Crystals of space group Pmm2 that contain selenium: lattice parameter c, lattice parameter b and volume per atom

Below are lattice parameter c, lattice parameter b and volume per atom of 7 crystals of space group Pmm2 that contain selenium, calculated with optB88-vdW using CP2K 2026.2.

| crystal | c (Å) | b (Å) | volume per atom (Å³) |
|---|---|---|---|
| VMo3Se8 | 5.818 | 13.117 | 21.33 |
| Nb2WMoSe8 | 5.930 | 13.204 | 22.34 |
| TaNbWMoSe8 | 5.932 | 13.209 | 22.32 |
| TaW2MoSe8 | 5.863 | 13.209 | 21.83 |
| TaNbW2Se8 | 5.923 | 13.223 | 22.28 |
| NbW3Se8 | 5.860 | 13.226 | 21.84 |
| WMo3Se8 | 5.796 | 13.260 | 21.43 |

The volume per atom and the lattice parameter c tend to move together: larger volume per atom, larger lattice parameter c. An exception: Nb2WMoSe8 has a larger volume per atom than TaNbWMoSe8 (22.34 Å³, 22.32 Å³), and still its lattice parameter c is smaller (5.930 Å, 5.932 Å). The lattice parameter c ranges from 5.796 Å for WMo3Se8 to 5.932 Å for TaNbWMoSe8.